## Change in volume per atom, substitution energy and distance to the site's neighbours for point defects in crystals that contain platinum

The table lists the change in volume per atom, substitution energy and distance to the site's neighbours of 7 point defects in crystals that contain platinum, calculated with PET-OMAD-S in UPET.

```
crystal      crystal structure                      defect  change in volume (%)  substitution energy (eV)  mean distance to neighbours (Å)
Pt2W                      Immm  Nb-doped, cell of 27 atoms                   0.4                    -1.150                             2.78
BaPtSi3                   I4mm  Sr-doped, cell of 25 atoms                  -1.1                    -0.173                             3.32
ZrPtSi2                 Pmn2_1  Ir-doped, cell of 32 atoms                  -0.2                    -0.072                             2.53
Ni6Pt2Si3Ge                 Pm  Ga-doped, cell of 24 atoms                  -0.3                     0.252                             2.57
PtTeSe                      Cm  Br-doped, cell of 27 atoms                   0.7                     0.483                             2.68
PtSb                 NiAs type  Ag-doped, cell of 32 atoms                   0.7                     0.962                             2.81
Pt4SiGe                   C2/m  In-doped, cell of 24 atoms                   3.0                     1.810                             2.66
```

The substitution energy ranges from -1.150 eV for Nb-doped Pt2W to 1.810 eV for In-doped Pt4SiGe. Crystals with a larger change in volume per atom mostly have a higher substitution energy. Nb-doped Pt2W and Ga-doped Ni6Pt2Si3Ge run against the tendency. Nb-doped Pt2W has the larger change in volume per atom, 0.4 % against -0.3 %, yet the lower substitution energy, -1.150 eV against 0.252 eV. Defect energies are for neutral defects, with atoms exchanged with the pure elements.